### Point defects in crystals that contain cadmium and their calculated gap between filled and empty levels and defect formation energy

The entries in the table are the gap between filled and empty levels and defect formation energy of 10 point defects in crystals that contain cadmium, computed with rev-vdW-DF2 in VASP 6.6.1.

| crystal | crystal structure | defect | gap between filled and empty levels (eV) | defect formation energy (eV) |
|---|---|---|---|---|
| Mg2CdSnO4 | Pm | O vacancy (next to 1 Cd, 1 Mg and 2 Sn), cell of 31 atoms | 0.50 | 3.311 |
| ZnCdH4O4 | P2/m | O vacancy (3-fold site), cell of 29 atoms | 2.73 | 3.233 |
| CdH2O2 | P-3m1 | H vacancy, cell of 29 atoms | 0.00 | 2.752 |
| CdPbSe2 | P3m1 | Se vacancy (site 2 of 4), cell of 31 atoms | 0.52 | 2.293 |
| ZnCdHgS3 | C2 | Hg-on-S antisite (site 1 of 4), cell of 24 atoms | 0.00 | 2.152 |
| Tl4CdCl4O | I4/mmm | Tl vacancy, cell of 29 atoms | 0.12 | 1.834 |
| CdPbSeS | R3m | S interstitial, cell of 29 atoms | 0.72 | 0.968 |
| CdPbBr4 | P2/m | Cd-on-Pb antisite, cell of 24 atoms | 2.48 | 0.152 |
| Zn3CdCl8 | R-3m | Cd-on-Zn antisite, cell of 24 atoms | 3.68 | 0.127 |
| Al2CdSnO6 | P-3m1 | Li interstitial, cell of 31 atoms | 0.00 | -2.616 |

If the crystals are sorted by defect formation energy, their gap between filled and empty levels shows no clear pattern. Among the entries, 3 crystals contain zinc. Their gap between filled and empty levels averages 2.14 eV, while the others average 0.62 eV.